### Table: densities for crystals of space group Cm

Here are the calculated densities for 12 crystals of space group Cm, obtained with PBE in VASP 6.6.1. Unlike the other columns, the mean atomic mass follows directly from the formula.

```
crystal,density (g/cm³),mean atomic mass (u)
Si2SnPb5,6.972,151.4
Hf5SN5O,10.646,84.2
Ga4As3P,4.831,66.8
Si5Sn4C,4.516,62.7
Lu2HfSiO7,6.988,60.8
Si4Ge5Sn2C,4.551,60.4
Ti2TaNb3N6,8.484,53.3
Ga2Cd3GeO8,6.315,48.4
Li6La2SeC2S,4.071,37.9
Al2GaN3,4.166,27.6
Be5CdO6,4.165,21.1
B4PN3,3.284,14.5
```

The density ranges from 3.284 g/cm³ for B4PN3 to 10.646 g/cm³ for Hf5SN5O. In most cases, the crystal with the higher mean atomic mass also has the higher density. Compare Ga4As3P with Ti2TaNb3N6: mean atomic mass 66.8 u against 53.3 u, density 4.831 g/cm³ against 8.484 g/cm³. The mean atomic mass of Ga4As3P is higher, and still its density is lower. Ga4As3P is less dense than Ti2TaNb3N6 because its volume per atom is larger, 22.97 Å³ against 10.43 Å³. This holds although its atoms are heavier, as density is mean atomic mass over volume per atom. Si5Sn4C is another exception. Its mean atomic mass is higher than that of Ga2Cd3GeO8 (62.7 u against 48.4 u), yet its density is lower (4.516 g/cm³ against 6.315 g/cm³). The heavier atoms of Si5Sn4C are outweighed by the room they take up: 23.07 Å³ per atom, against 12.72 Å³ for Ga2Cd3GeO8. Because density is mean atomic mass divided by volume per atom, Si5Sn4C ends up the less dense crystal.